Each row of the table is one of 6 crystals of space group Pmma, and the columns give the density of states near the Fermi level and lattice parameter b. These values were obtained by calculation with TM in VASP.

```
crystal  DOS within 0.2 eV of the Fermi level (states/eV per atom)  b (Å)
VPt                                                          0.994  2.673
NbPt                                                         0.843  2.776
TaPt                                                         0.790  2.782
TaMoN2                                                       0.473  2.941
TaNbN2                                                       0.182  2.962
ZrTaN2                                                       0.409  3.060
```

- In this table, lattice parameter b and density of states near the Fermi level tend to pull against each other, with a larger lattice parameter b in most cases pairing with a lower density of states near the Fermi level.
- ZrTaN2 and TaNbN2 run against this tendency. ZrTaN2 has the larger lattice parameter b of the two (3.060 Å and 2.962 Å), while its density of states near the Fermi level is higher (0.409 states/eV per atom and 0.182 states/eV per atom).
- Splitting the table helps here. Crystals that contain platinum, 3 in all, average 0.876 states/eV per atom in density of states near the Fermi level, and the rest average 0.355 states/eV per atom.